### Calculated mean nearest-neighbour distance and formation energy for crystals of space group Fm-3m

Values of mean nearest-neighbour distance and formation energy for 7 crystals of space group Fm-3m follow. They were calculated with PET-OMat-S in UPET.

\begin{tabular}{lrr}
\hline
crystal & mean nearest-neighbour distance (Å) & formation energy (eV/atom) \\
\hline
FeCoNi6 & 2.4872 & -0.035 \\
Rb2PtI6 & 3.0130 & -0.922 \\
CuPt7 & 2.7789 & -0.075 \\
Na2PtI6 & 2.9756 & -0.688 \\
Cs2PtI6 & 3.0350 & -0.972 \\
K2PtI6 & 3.0004 & -0.886 \\
K3MoI6 & 3.1680 & -0.993 \\
\hline
\end{tabular}

Ranking by mean nearest-neighbour distance reverses the ranking by formation energy without exception. The highest formation energy belongs to FeCoNi6, at −0.035 eV/atom. The lowest formation energy belongs to K3MoI6, at −0.993 eV/atom.